# Computed values of mean nearest-neighbour distance and surface energy for films with (10-10) faces that contain sulfur

The table below lists the mean nearest-neighbour distance and surface energy of 9 films with (10-10) faces that contain sulfur, as calculated with PET-OMAD-S in UPET 0.3.1.

```
crystal	crystal structure	film	mean nearest-neighbour distance (Å)	surface energy (J/m²)
Pb2SeS(10-10)	R-3m	6.1 Å	2.7529	0.452
MgPb3S4(10-10)	R-3m	3.5 Å	2.5640	0.494
Hf2S(10-10)	P6_3/mmc	5.8 Å	2.5164	1.990
In2S3(10-10)	R-3c	3.8 Å	2.4708	0.226
LiGaS2(10-10)	P-3m1	18.3 Å	2.4572	0.455
HgS(10-10)	P6_3mc	7.2 Å	2.3889	0.280
Zn3Se2S(10-10)	P6_3mc	10.3 Å	2.3409	0.363
ZnS(10-10)	P6_3mc	6.7 Å	2.2311	0.556
CoS(10-10)	NiAs type	11.4 Å	2.2214	0.559
```

The extremes of the surface energy in this set are Hf2S(10-10), at 1.990 J/m², and In2S3(10-10), at 0.226 J/m², the former being the highest and the latter the lowest. In these data the mean nearest-neighbour distance shows no consistent dependence on the surface energy.